Table of transverse speed of sound, volume per atom and elastic constant C13 across crystals that contain niobium

The following table gives calculated transverse speed of sound, volume per atom and elastic constant C13 for 11 crystals that contain niobium. The calculations used PBEsol and were carried out in GPAW. The mean atomic mass in the table is not a calculated result. It follows directly from the formula.

| crystal | transverse speed of sound (km/s) | mean atomic mass (u) | volume per atom (Å³) | C13 (GPa) |
|---|---|---|---|---|
| TaNbC2 (P-6) | 2.915 | 74.5 | 11.893 | 203.42 |
| NbWSiC (P3m1) | 3.136 | 79.2 | 12.983 | 188.08 |
| Ta2NbP3 (P-62m) | 3.662 | 91.3 | 15.540 | 164.91 |
| NbMo2 (I4/mmm) | 3.268 | 94.9 | 15.970 | 153.31 |
| TaNbV2C4 (P4/mmm) | 4.962 | 53.0 | 10.045 | 127.18 |
| TiNbCN (P4/mmm) | 5.431 | 41.7 | 10.183 | 125.73 |
| ZrNbCN (P4/mmm) | 5.004 | 52.5 | 11.379 | 102.80 |
| NbSi2 (I4/mmm) | 4.978 | 49.7 | 14.500 | 102.03 |
| NbWSi3Ge (P4mm) | 4.363 | 72.3 | 14.265 | 100.83 |
| LuNbO4 (I4_1/amd) | 2.387 | 55.3 | 13.812 | 89.72 |
| NbP2 (I4/mmm) | 4.402 | 51.6 | 13.971 | 77.43 |

In most rows, a higher mean atomic mass is paired with a lower transverse speed of sound. Treat this as a tendency, not a rule. A counterexample: Ta2NbP3 (mean atomic mass 91.3 u, transverse speed of sound 3.662 km/s) and LuNbO4 (mean atomic mass 55.3 u, transverse speed of sound 2.387 km/s). The mean atomic mass of Ta2NbP3 is higher, yet its transverse speed of sound is higher. The transverse speed of sound spans a range from 2.387 km/s for LuNbO4 up to 5.431 km/s for TiNbCN.